For 8 crystals of space group Pm-3 we have calculated the elastic constant C11, elastic constant C44 and lattice parameter a with MACE-MPA-0, using MACE, and the results are collected in the following table.

| crystal | C11 (GPa) | C44 (GPa) | a (Å) |
|---|---|---|---|
| CaMgPt6O8 | 259 | 24.7 | 5.811 |
| SrMgPt6O8 | 257 | 54.1 | 5.841 |
| Nb6InPb | 203 | 57.0 | 5.358 |
| BaMgPt6O8 | 264 | 61.2 | 5.876 |
| CaPt6PbO8 | 254 | 67.0 | 5.880 |
| V6PdPt | 290 | 69.1 | 4.803 |
| Nb6AlPt | 307 | 72.0 | 5.198 |
| Cr6SiAs | 401 | 116.2 | 4.517 |

On the whole, crystals with a larger lattice parameter a tend to have a lower elastic constant C11, although the trend is not without exceptions. BaMgPt6O8 is one case that doesn't fit. Its lattice parameter a of 5.876 Å is larger than the 5.358 Å of Nb6InPb. Its elastic constant C11 of 264 GPa is higher than the 203 GPa of Nb6InPb.